# Effective electron mass and minimum direct gap of crystals that contain phosphorus

For 9 crystals that contain phosphorus, the table gives the effective electron mass and minimum direct gap. The calculations used PBEsol as implemented in GPAW with local orbitals. Structural relaxation had been done with PBE before these calculations.

| crystal | electron mass (mₑ) | minimum direct gap (eV) |
|---|---|---|
| AlGa6As5P2 (Cm) | 0.046 | 0.68 |
| Ga5SbP4 (Imm2) | 0.067 | 0.48 |
| AlGaInP3 (P3m1) | 0.103 | 0.95 |
| BeCdSi2P4 (I-4) | 0.327 | 1.42 |
| Sc2BeP2S (P-6m2) | 0.578 | 1.05 |
| Li3PO4 (Pmn2_1) | 0.599 | 5.85 |
| Sc2BeP2Se (P-6m2) | 0.613 | 1.25 |
| Sc2BeP2Te (P-6m2) | 0.711 | 1.26 |
| NbPO5 (P4/nmm) | 1.512 | 3.23 |

The effective electron mass is largest for NbPO5 and smallest for AlGa6As5P2. Crystals with a larger minimum direct gap mostly have a larger effective electron mass as well. Compare BeCdSi2P4 and Sc2BeP2Se. The minimum direct gap is 1.42 eV for BeCdSi2P4 and 1.25 eV for Sc2BeP2Se. The effective electron mass of BeCdSi2P4, 0.327 mₑ, is nevertheless smaller than that of Sc2BeP2Se, 0.613 mₑ.